Calculated values of mean nearest-neighbour distance and surface energy are reported here for 18 films that contain oxygen. All calculations used MACE-MPA-0+D3(BJ) as implemented in MACE.

| crystal | crystal structure | film | mean nearest-neighbour distance (Å) | surface energy (J/m²) |
|---|---|---|---|---|
| Sr4Bi2O(100) | I4/mmm | 12.6 Å | 2.8485 | 0.81 |
| K4IrO4(100) | I4/m | 11.7 Å | 2.2468 | 0.68 |
| Sr2ZrHfO6(100) | I4/m | 11.5 Å | 2.1353 | 1.42 |
| MgZn4O5(110) | I4/mmm | 4.3 Å | 2.1342 | 1.04 |
| SrSnO3(100) | Pnma | 5.8 Å | 2.1067 | 1.29 |
| ZnO(110) | rock salt | 6.1 Å | 2.0460 | 1.79 |
| ZrO2(100) | P4_2/mnm | 7.4 Å | 2.0341 | 1.34 |
| YCrO3(100) | Pnma | 5.5 Å | 1.9874 | 1.76 |
| HfO2(010) | P2_1/c | 5.2 Å | 1.9816 | 2.77 |
| HfTiO4(001) | P2/c | 5.1 Å | 1.9416 | 1.29 |
| MgZnO2(010) | Cm | 8.3 Å | 1.9381 | 1.48 |
| MgZn3O4(010) | Cm | 4.9 Å | 1.9230 | 1.38 |
| InCu3O2(100) | P2 | 9.1 Å | 1.9058 | 0.75 |
| Mg2Ge3O8(100) | C2/m | 4.9 Å | 1.8944 | 1.26 |
| SiPbO4(100) | Pmn2_1 | 7.5 Å | 1.8637 | 0.69 |
| Cu2O(111) | Pn-3m | 7.3 Å | 1.8508 | 1.18 |
| SiGeO4(100) | Cmmm | 12.1 Å | 1.7817 | 1.52 |
| TiGe2O6(001) | C2 | 5.8 Å | 1.7385 | 1.49 |

Surface energy and mean nearest-neighbour distance show no consistent connection in these data. Of all entries, HfO2(010) shows the highest surface energy (2.77 J/m²) and K4IrO4(100) the lowest (0.68 J/m²). Separating the 3 crystals that contain hafnium from the others gives mean surface energies of 1.83 J/m² and 1.23 J/m², respectively.